The table lists the formation energy, band gap and effective hole mass of 10 crystals of space group Cm. All values were calculated with r2SCAN in the unnamed code.

| crystal | formation energy (eV/atom) | band gap (eV) | hole mass (mₑ) |
|---|---|---|---|
| MgHg5S6 | -0.462 | 0.370 | 0.2 |
| Na2Mg2SbP | -0.529 | 0.845 | 0.4 |
| AlGa3B2P6 | -0.365 | 1.162 | 0.3 |
| Zn3CdTe2SeS | -0.673 | 1.209 | 0.3 |
| Ga5As4P | -0.468 | 1.210 | 0.1 |
| AlGaAsP | -0.586 | 1.798 | 0.3 |
| Ag3Te2C3SN3 | 0.314 | 2.267 | 0.5 |
| Al3GaTe2S4 | -0.968 | 2.349 | 1.7 |
| MgVPO6 | -2.504 | 2.517 | 6.0 |
| K2Na2H4SeS3 | -0.821 | 3.485 | 1.0 |

Where the effective hole mass is larger, the band gap is usually larger too. Compare Na2Mg2SbP and Ga5As4P. The effective hole mass is 0.4 mₑ for Na2Mg2SbP and 0.1 mₑ for Ga5As4P. The band gap of Na2Mg2SbP, 0.845 eV, is nevertheless smaller than that of Ga5As4P, 1.210 eV. For the 3 crystals that contain magnesium, the mean effective hole mass is 2.2 mₑ, against 0.6 mₑ for the rest. Of all entries, MgVPO6 has the largest effective hole mass (6.0 mₑ). Ga5As4P has the smallest (0.1 mₑ).